Computed maximum zone-centre phonon frequency without LO shift and mean nearest-neighbour distance for crystals that contain lead

The table lists 19 crystals that contain lead with their maximum zone-centre phonon frequency without LO shift and mean nearest-neighbour distance. All values come from LDA calculations run in VASP 6.6.1.

| crystal | max. phonon at Γ, no LO shift (cm⁻¹) | mean nearest-neighbour distance (Å) |
|---|---|---|
| LiPbBi (half-Heusler) | 169.62 | 3.126 |
| SnPbSeS (P4/mmm) | 118.02 | 2.937 |
| PbClF (half-Heusler) | 209.96 | 2.774 |
| GePb (zinc blende) | 185.50 | 2.711 |
| MgPbSe2 (P3m1) | 280.21 | 2.633 |
| CsPbF3 (cubic perovskite) | 218.75 | 2.560 |
| AlCo2Pb2 (P-3m1) | 379.55 | 2.515 |
| Si2Pb3C (I-4m2) | 426.65 | 2.497 |
| SnPbO3 (cubic perovskite) | 710.41 | 2.188 |
| BaZr2PbO6 (Pmm2) | 729.39 | 2.170 |
| ZrTiPb2S2O4 (I4mm) | 734.06 | 2.151 |
| BaTi2PbO6 (Fm-3m) | 789.04 | 2.123 |
| Ba2TiPbO6 (Amm2) | 698.04 | 2.115 |
| SrHf2PbO6 (Amm2) | 800.25 | 2.110 |
| AlPb2BiO6 (P4/mmm) | 786.58 | 2.082 |
| LiLaTi4Pb2O12 (I4/mmm) | 857.02 | 2.078 |
| ZrTiPb2O6 (P4mm) | 793.82 | 2.057 |
| TiSnPb2O6 (P4mm) | 746.89 | 2.036 |
| PbTiO3 (P4mm) | 624.07 | 1.999 |

Put the maximum zone-centre phonon frequency without LO shift next to the mean nearest-neighbour distance. Where the maximum zone-centre phonon frequency without LO shift is higher, the mean nearest-neighbour distance is mostly smaller. Compare BaTi2PbO6 with PbTiO3. The maximum zone-centre phonon frequency without LO shift is 789.04 cm⁻¹ for BaTi2PbO6 and 624.07 cm⁻¹ for PbTiO3. The mean nearest-neighbour distance is 2.123 Å for BaTi2PbO6 and 1.999 Å for PbTiO3. So here the trend breaks, since the mean nearest-neighbour distance of BaTi2PbO6 is larger.

Calculations like these do not tell us whether all of these crystals can be made. Some of them exist only on paper.